### Results for crystals that contain tin: band gaps

Listed below are 8 crystals that contain tin together with their band gaps. These values were obtained from LAK calculations in VASP. The calculations were performed on structures that had been relaxed beforehand with PBE. The mean atomic mass listed in the table is obtained from the formula and not from the calculations.

```
crystal	structure	band gap (eV)	mean atomic mass (u)
Ag2AuSn	Pmm2	0.00	132.85
TiGe2SnO6	Amm2	2.08	40.78
AuPdSn8	C222	0.00	125.31
Cu3Ag3Sn2	P4mm	0.00	93.96
GaInSnO5	P2/m	2.05	47.91
MgSn5O6	Cm	1.41	59.49
SrSn2PbO6	Amm2	2.21	62.82
Cd2GeSnO6	R3	1.88	51.22
```

Averaged over the 5 crystals that contain oxygen, the band gap is 1.93 eV. For the others, the average is 0.00 eV. A tendency is apparent: where the band gap is larger, the mean atomic mass is usually lower. The tendency is not followed by SrSn2PbO6 and GaInSnO5. Here SrSn2PbO6 has the larger band gap, 2.21 eV compared with 2.05 eV, while its mean atomic mass of 62.82 u is higher than the value of 47.91 u for GaInSnO5.